Values of degree of spin polarisation near the Fermi level and formation energy for 10 crystals of space group P-6m2 follow. They were calculated with PBEsol in GPAW 26.7.0.

```
crystal,degree of spin polarisation (%),formation energy (eV/atom)
MnZnTe2,3,0.027
NiAgIr6,12,0.351
MgNiAsCl,12,-0.166
Sc2CrN2O2,21,-1.936
Co3Rh,25,0.065
Co3Mo,26,0.170
ScCrInC,38,-0.305
Co3NiCu3Ag,62,0.223
Ni6AuHg,66,0.128
BaSrCo2O6,96,-1.871
```

At 96 %, the degree of spin polarisation near the Fermi level of BaSrCo2O6 is the highest degree of spin polarisation near the Fermi level in the table. At 3 %, that of MnZnTe2 is the lowest degree of spin polarisation near the Fermi level. Across the table, degree of spin polarisation near the Fermi level and formation energy vary without a clear relation. The 4 crystals that contain cobalt have a mean degree of spin polarisation near the Fermi level of 52 %, the others one of 25 %.